## Table of volume per atom, Drude plasma energy and product of resistivity and mean free path for crystals with the Heusler structure

The volume per atom, Drude plasma energy and product of resistivity and mean free path shown here were obtained from PBE calculations in VASP for 8 crystals with the Heusler structure. PBE usually gives volumes slightly larger than measured ones, and therefore densities that are slightly too low.

| crystal | volume per atom (Å³) | Drude plasma energy (eV) | resistivity × mean free path (×10⁻¹⁶ Ω m²) |
|---|---|---|---|
| Al2RhIr | 13.63 | 4.676 | 16.86 |
| LuInAu2 | 20.83 | 6.656 | 10.80 |
| NbIrRu2 | 15.21 | 5.931 | 5.25 |
| LiGa2Rh | 14.06 | 7.213 | 8.05 |
| MnNi2Sn | 13.90 | 5.673 | 9.19 |
| LuInCu2 | 17.75 | 5.188 | 13.81 |
| MgInAg2 | 19.39 | 7.469 | 12.20 |
| Y2CuAu | 22.36 | 4.241 | 15.21 |

Y2CuAu came out with the largest volume per atom, 22.36 Å³, and Al2RhIr with the smallest volume per atom, 13.63 Å³. Sorting the crystals by volume per atom did not bring them into any recognisable order of product of resistivity and mean free path. Averaged over the 3 crystals that contain indium, the volume per atom was 19.32 Å³. For the other crystals it was 15.83 Å³.